**Computed electron affinity, ionisation energy and band gap of selected films that contain oxygen**

This file covers 8 films that contain oxygen. Their electron affinity, ionisation energy and band gap are results of calculations with vdW-DF2 in SIESTA, not measured values. All calculations start from structures previously relaxed with PBE.

| crystal | crystal structure | film | electron affinity (eV) | ionisation energy (eV) | band gap (eV) |
|---|---|---|---|---|---|
| TiVO4(010) | Cmmm | 6.6 Å | 5.5 | 5.67 | 0.2 |
| GeSnO4(010) | Cmmm | 13.3 Å | 7.0 | 7.65 | 0.6 |
| TiGeO4(010) | Cmmm | 6.5 Å | 6.4 | 8.10 | 1.7 |
| MgTi2O5(001) | Cmcm | 15.2 Å | 4.1 | 6.22 | 2.1 |
| BaSeO4(100) | Pnma | 13.7 Å | 2.4 | 5.76 | 3.3 |
| LiNbO3(10-11) | R-3 | 17.3 Å | 4.1 | 7.67 | 3.6 |
| SiGeO4(110) | C222_1 | 15.2 Å | 4.7 | 8.48 | 3.8 |
| KCaCO3F(11-20) | P-6m2 | 10.3 Å | 2.0 | 5.89 | 3.9 |

As a tendency, the electron affinity is smaller for crystals whose band gap is larger. SiGeO4(110) and BaSeO4(100) run against the tendency: with a band gap of 3.8 eV against 3.3 eV, SiGeO4(110) has the larger band gap, whereas its electron affinity, 4.7 eV against 2.4 eV, is larger. Of the crystals listed, KCaCO3F(11-20) has the largest band gap (3.9 eV) and TiVO4(010) the smallest (0.2 eV). Of the crystals listed, 3 contain titanium. Their mean band gap is 1.3 eV, against 3.0 eV for the remainder.